### Calculated values of effective hole mass, minimum direct gap and volume per atom for crystals of space group Cmm2

Here we gather the calculated effective hole mass, minimum direct gap and volume per atom of 16 crystals of space group Cmm2. Every value was obtained with PBEsol using VASP.

| crystal | hole mass (mₑ) | minimum direct gap (eV) | volume per atom (Å³) |
|---|---|---|---|
| MgCdB4H16 | 1.797 | 4.418 | 8.72 |
| HfTi2Pb3O9 | 0.500 | 2.501 | 13.03 |
| Hf2GeSnO8 | 1.791 | 2.479 | 11.58 |
| ZrHfTi2O8 | 2.357 | 2.420 | 11.43 |
| Li3TaTe2Se2 | 1.097 | 2.304 | 32.08 |
| HfSiGe2O8 | 1.579 | 2.276 | 9.77 |
| Ba2Ti3PbO9 | 0.818 | 2.235 | 12.71 |
| Mg3Zn3Cd2S8 | 0.493 | 2.119 | 21.75 |
| Hf2TiSiO8 | 2.265 | 2.109 | 10.66 |
| HfGe2SnO8 | 1.634 | 1.789 | 10.84 |
| MgZn3Se2S2 | 0.362 | 1.732 | 21.61 |
| SiGe2SnO8 | 1.332 | 1.723 | 9.68 |
| Ti2GeSnO8 | 1.626 | 1.566 | 10.60 |
| Mg3Zn3Cd2Te8 | 0.263 | 1.395 | 31.45 |
| Sr2Ca2As2O | 0.340 | 1.232 | 24.55 |
| Ga2AsP | 0.146 | 1.075 | 21.32 |

As a tendency, the crystals whose volume per atom is larger show a smaller effective hole mass, even if a few do not fit. Compare ZrHfTi2O8 with SiGe2SnO8: ZrHfTi2O8 has the larger volume per atom, 11.43 Å³ against 9.68 Å³, while its effective hole mass of 2.357 mₑ is larger than the 1.332 mₑ of SiGe2SnO8.

A further exception is Li3TaTe2Se2: its volume per atom of 32.08 Å³ is larger than the 21.32 Å³ of Ga2AsP, yet its effective hole mass, 1.097 mₑ, is larger than that of Ga2AsP, 0.146 mₑ. Li3TaTe2Se2 stands out with a volume per atom of 32.08 Å³, the largest in the table, while the volume per atom of MgCdB4H16, at 8.72 Å³, is the smallest.